For 10 crystals with the fluorite structure, the table gives the lattice parameter a, formation energy and density as calculated with SevenNet-0 in SevenNet 0.13.0.

```
crystal  a (Å)  formation energy (eV/atom)  density (g/cm³)
CoRu2     5.50                       0.556           10.417
AuSb2     6.88                       0.005            8.981
CoNi2     5.38                       0.546            7.508
CeO2      5.47                      -3.496            7.004
SbO2      5.27                      -1.025            6.990
EuF2      5.86                      -3.768            6.257
GeO2      4.81                      -1.072            6.233
RuSi2     5.69                      -0.345            5.672
ZnF2      5.06                      -2.156            5.314
SrF2      5.87                      -3.923            4.134
```

The formation energy and the density mostly rise together: crystals with a higher formation energy usually show a higher density. The tendency does not hold for RuSi2 and CeO2. Although RuSi2 has a higher formation energy (-0.345 eV/atom, compared with -3.496 eV/atom), its density is lower: 5.672 g/cm³ against 7.004 g/cm³. A mean formation energy of -3.282 eV/atom is found for the 3 crystals that contain fluorine, compared with -0.690 eV/atom for the rest. No crystal here exceeds CoRu2 in formation energy, and none falls below SrF2.